Table of gap between filled and empty levels, defect formation energy, outward shift of the neighbours and maximum shift of a host atom for point defects in crystals that contain molybdenum

I ran PBEsol calculations in GPAW 26.7.0 for 6 point defects in crystals that contain molybdenum. The table gives their gap between filled and empty levels, defect formation energy, outward shift of the neighbours and maximum shift of a host atom.

```
crystal,crystal structure,defect,gap between filled and empty levels (eV),defect formation energy (eV),mean outward shift of neighbours (Å),max. shift of a host atom (Å)
WMo2S6,–,"W-on-Mo antisite, sheet, cell of 36 atoms",1.7,0.18,0.0,0.0
W2MoSe2S4,–,"S vacancy (site 2 of 4), sheet, cell of 26 atoms",1.2,3.12,0.0,0.1
MoS2,–,"Mo vacancy, sheet, cell of 35 atoms",0.1,4.68,0.1,0.1
MoSeS,–,"Mo-on-Se antisite, sheet, cell of 36 atoms",0.2,5.12,0.0,0.2
MoSe2,–,"Se-on-Mo antisite, sheet, cell of 36 atoms",0.3,3.06,0.1,0.2
Ba2ZnMoO6,Fm-3m,"Mo vacancy, cell of 39 atoms",0.0,15.60,0.3,0.3
```

Crystals with a larger maximum shift of a host atom mostly have a smaller gap between filled and empty levels. It is a tendency, not a strict rule. The Se-on-Mo antisite in MoSe2 is one case that doesn't fit. Its maximum shift of a host atom of 0.2 Å is larger than the 0.1 Å of the Mo vacancy in MoS2. Its gap between filled and empty levels of 0.3 eV is larger than the 0.1 eV of the Mo vacancy in MoS2. The Mo vacancy in Ba2ZnMoO6 has the largest maximum shift of a host atom in the table, at 0.3 Å. The W-on-Mo antisite in WMo2S6 has the smallest, at 0.0 Å. The defect energies refer to exchange of atoms with the pure elements. The defects themselves are neutral.